## Crystals that contain nitrogen compared by mean nearest-neighbour distance and density

I ran GFN1-xTB calculations in tblite 0.8.0 for 10 crystals that contain nitrogen, and the table collects the resulting mean nearest-neighbour distance and density. The mean atomic mass is not a result of the calculations. I read it off the formula.

| crystal | mean nearest-neighbour distance (Å) | density (g/cm³) | mean atomic mass (u) |
|---|---|---|---|
| HfTi7N8 (P2/m) | 2.070 | 7.0 | 39.10 |
| Ga4As3N (Cmmm) | 2.511 | 6.2 | 64.71 |
| ScGa3In2N6 (Pm) | 1.975 | 6.0 | 47.32 |
| In5As4N (R3m) | 2.493 | 5.8 | 88.78 |
| In4As2PN (I-4) | 2.386 | 5.6 | 81.76 |
| Ti5CN4 (R-3m) | 2.075 | 5.5 | 30.74 |
| Ga4As2PN (Pm) | 2.277 | 4.7 | 59.21 |
| Al2Ga2As3N (Pm) | 2.215 | 4.6 | 54.02 |
| B6AsP2N3 (Cm) | 1.691 | 3.7 | 20.31 |
| Al5AsP3N (R3m) | 2.272 | 2.7 | 31.68 |

The mean nearest-neighbour distances range from 1.691 Å for B6AsP2N3 up to 2.511 Å for Ga4As3N. The mean nearest-neighbour distance and the mean atomic mass largely move in step: the larger the one, the higher the other, as a rule. The tendency does not hold for Ti5CN4 compared with ScGa3In2N6. Although the mean nearest-neighbour distance of Ti5CN4 is larger (2.075 Å against 1.975 Å), its mean atomic mass, 30.74 u, is lower than the 47.32 u of ScGa3In2N6. For Ga4As2PN and Al5AsP3N, the mean nearest-neighbour distances of 2.277 Å and 2.272 Å are practically the same, while the mean atomic masses of 59.21 u and 31.68 u differ clearly.